# Table of band gap, density and lattice parameter a for crystals of space group P3m1 that contain sulfur

The following table contains calculated values: the band gap, density and lattice parameter a of 13 crystals of space group P3m1 that contain sulfur, obtained with PBE+rVV10L in VASP.

| crystal | band gap (eV) | density (g/cm³) | a (Å) |
|---|---|---|---|
| Bi2SbS3 | 0.000 | 6.5 | 4.086 |
| HfTeS | 0.000 | 7.1 | 3.770 |
| Be2CdHgS4 | 0.814 | 4.8 | 3.759 |
| PtSnS4 | 0.850 | 5.6 | 3.620 |
| TiTeS | 0.000 | 5.0 | 3.557 |
| WMoTe2SeS | 0.560 | 8.1 | 3.381 |
| Ti2SeS3 | 0.000 | 3.7 | 3.368 |
| WMoTe2S2 | 0.524 | 7.8 | 3.345 |
| WTeS | 0.000 | 8.7 | 3.314 |
| Mo2TeSeS2 | 0.444 | 6.2 | 3.290 |
| W2SeS3 | 1.007 | 7.9 | 3.201 |
| Mo2SeS3 | 0.861 | 5.4 | 3.201 |
| Re2SeS3 | 0.000 | 8.3 | 3.179 |

No clear connection between the band gap and the lattice parameter a can be seen among these crystals.